### Table of formation energy, density and volume per atom for crystals of space group R3m

Calculations with SevenNet-l3i5 in SevenNet gave the formation energy, density and volume per atom of 14 crystals of space group R3m, which the table reports. The calculations do not determine the mean atomic mass, which the formula gives.

```
crystal     formation energy (eV/atom)  density (g/cm³)  mean atomic mass (u)  volume per atom (Å³)
KLiTa2O6                         -2.64              6.5                    50                  12.9
AlAuHgO4                         -0.96              8.9                    70                  13.0
Ga4InSb5                         -0.12              5.3                   100                  31.1
Ag4Sb4Se7S                       -0.18              6.5                    94                  23.9
ZnCuO2                           -0.87              5.5                    40                  12.2
Ti2VMo2N5                        -0.98              7.0                    41                   9.7
CoPdRu2Si8                       -0.39              5.6                    49                  14.6
Zr2VMo2N5                        -0.97              7.6                    50                  10.9
HfTi3TaN5                        -1.61              9.3                    57                  10.3
ZnSnN2                            0.10              6.2                    53                  14.1
Mg2SeSO2                         -1.18              3.4                    32                  15.6
Ga2AsP                           -0.38              4.6                    61                  22.1
InGaZnO4                         -1.64              6.1                    45                  12.2
Ga3In2As5                        -0.28              5.2                    81                  26.1
```

In most cases, a larger volume per atom goes with a higher formation energy. Compared with Ti2VMo2N5, KLiTa2O6 has a larger volume per atom (12.9 Å³ against 9.7 Å³) but a formation energy that is lower (-2.64 eV/atom against -0.98 eV/atom). This pair runs against the tendency. The comparison of Mg2SeSO2 with ZnCuO2 gives a further exception. Although the volume per atom of Mg2SeSO2 is larger (15.6 Å³ against 12.2 Å³), its formation energy is lower than that of ZnCuO2 (-1.18 eV/atom against -0.87 eV/atom).